**A table of maximum atomic spin moment, density of states near the Fermi level, maximum shift of a host atom and defect formation energy for point defects in crystals that contain platinum**

Take 6 point defects in crystals that contain platinum. Their maximum atomic spin moment, density of states near the Fermi level, maximum shift of a host atom and defect formation energy were worked out with PBEsol in the unnamed plane-wave code, and that is what the table shows.

```
crystal    crystal structure                                             defect  max. spin moment of an atom (μB)  DOS within 0.4 eV of the Fermi level (states/eV per atom)  max. shift of a host atom (Å)  defect formation energy (eV)
Fe6PdPt               P4/mmm                Pt-on-Pd antisite, cell of 32 atoms                             2.653                                                        1.2                           0.01                        -0.557
Fe12PdPt3             I4/mmm         Pt vacancy (site 1 of 2), cell of 31 atoms                             2.679                                                        1.2                           0.08                         2.936
Fe2NiPt                 Cmmm                       Pt vacancy, cell of 31 atoms                             2.760                                                        0.8                           0.08                         2.678
Fe9CoPt2                P2/m  Pt-on-Fe antisite (site 3 of 6), cell of 24 atoms                             2.777                                                        0.9                           0.09                        -0.024
Fe2Ni3Pt3               Pmm2         Fe vacancy (site 1 of 2), cell of 31 atoms                             3.045                                                        0.9                           0.03                         1.573
Sc2MnPt9              P4/mmm                   O interstitial, cell of 25 atoms                             3.751                                                        0.7                           0.27                         0.919
```

On the whole, the larger the maximum atomic spin moment, the lower the density of states near the Fermi level, as a rule rather than without fail. Compare the Fe vacancy in Fe2Ni3Pt3 with the Pt vacancy in Fe2NiPt. The maximum atomic spin moment is larger for the Fe vacancy in Fe2Ni3Pt3 (3.045 μB against 2.760 μB), but the density of states near the Fermi level of the Fe vacancy in Fe2Ni3Pt3 is higher (0.9 states/eV per atom against 0.8 states/eV per atom). The defects here are neutral, and their energies are for atoms exchanged with the pure elements.